This table records the mean nearest-neighbour distance and formation energy calculated for 14 crystals that contain niobium. Quantum ESPRESSO was used with PBE throughout. The mean atomic mass was obtained from the formula of each crystal, not from the calculations.

| crystal | structure | mean nearest-neighbour distance (Å) | mean atomic mass (u) | formation energy (eV/atom) |
|---|---|---|---|---|
| NbCoRuMo | Pmmm | 2.6997 | 87.21 | -0.01 |
| TaNbGaCo3 | P-6m2 | 2.4962 | 86.73 | -0.25 |
| TaNbP2 | P-6 | 2.4454 | 83.95 | -0.44 |
| HfTa2Nb2C5 | R-3m | 2.2445 | 78.63 | -0.72 |
| TiTa4NbC6 | Cm | 2.2065 | 78.05 | -0.72 |
| Nb2Co8CuMo | P-4m2 | 2.4757 | 68.06 | -0.02 |
| TiNbPb2O6 | P4/mmm | 2.1563 | 65.12 | -2.16 |
| Ta2NbWO8 | C2/m | 2.0156 | 63.89 | -2.35 |
| SrNb2PbO6 | P4/mmm | 2.1979 | 57.66 | -2.39 |
| ZrNb2N3 | P-62m | 2.2181 | 53.18 | -1.32 |
| KNb2BiO6 | P4/mmm | 2.1884 | 52.99 | -2.09 |
| RbKNb2O6 | P4mm | 2.0874 | 40.64 | -2.51 |
| Na2NbSbO6 | Fm-3m | 2.1441 | 35.66 | -1.97 |
| NbVO4 | Cmmm | 2.0001 | 34.64 | -2.48 |

Crystals with a higher formation energy mostly had a larger mean nearest-neighbour distance as well. One counterexample was Na2NbSbO6, whose formation energy of -1.97 eV/atom was higher than that of SrNb2PbO6, at -2.39 eV/atom. Its mean nearest-neighbour distance, 2.1441 Å, was nevertheless smaller than the 2.1979 Å found for SrNb2PbO6. Of the crystals in the table, NbCoRuMo had the largest mean nearest-neighbour distance, at 2.6997 Å, and NbVO4 the smallest, at 2.0001 Å.

Calculations of this kind did not show whether all of these crystals can be made, and some of them exist only on paper.